Point defects in crystals that contain oxygen: distance to the site's neighbours and change in volume per atom

Below are distance to the site's neighbours and change in volume per atom of 8 point defects in crystals that contain oxygen. All values were calculated with r2SCAN using VASP 6.6.1.

```
crystal    crystal structure                      defect  mean distance to neighbours (Å)  change in volume (%)
BaHf2SnO6               Pmm2                     16.7% F                             2.17                  1.14
Cr2CoO4               spinel  Mn-doped, cell of 28 atoms                             2.01                  0.97
HfO2                  P2_1/c                     6.25% N                             2.23                  0.87
MnGeO3                   R-3  Ga-doped, cell of 40 atoms                             2.17                  0.58
LuYTa2O8                  C2  Nb-doped, cell of 24 atoms                             1.89                  0.00
ZnO                rock salt                       25% N                             2.14                 -0.40
BaBiO3                   R-3  Se-doped, cell of 30 atoms                             1.84                 -2.22
ZnSnO3                   R3c  Si-doped, cell of 40 atoms                             1.85                 -3.03
```

HfO2 with 6.25% N has the largest distance to the site's neighbours in the table, 2.23 Å, and Se-doped BaBiO3 the smallest, 1.84 Å. A larger distance to the site's neighbours tends to go with a larger change in volume per atom in this set. Compare Ga-doped MnGeO3 with Mn-doped Cr2CoO4: distance to the site's neighbours 2.17 Å and 2.01 Å, change in volume per atom 0.58 % and 0.97 %. Here the larger distance to the site's neighbours comes with the smaller change in volume per atom.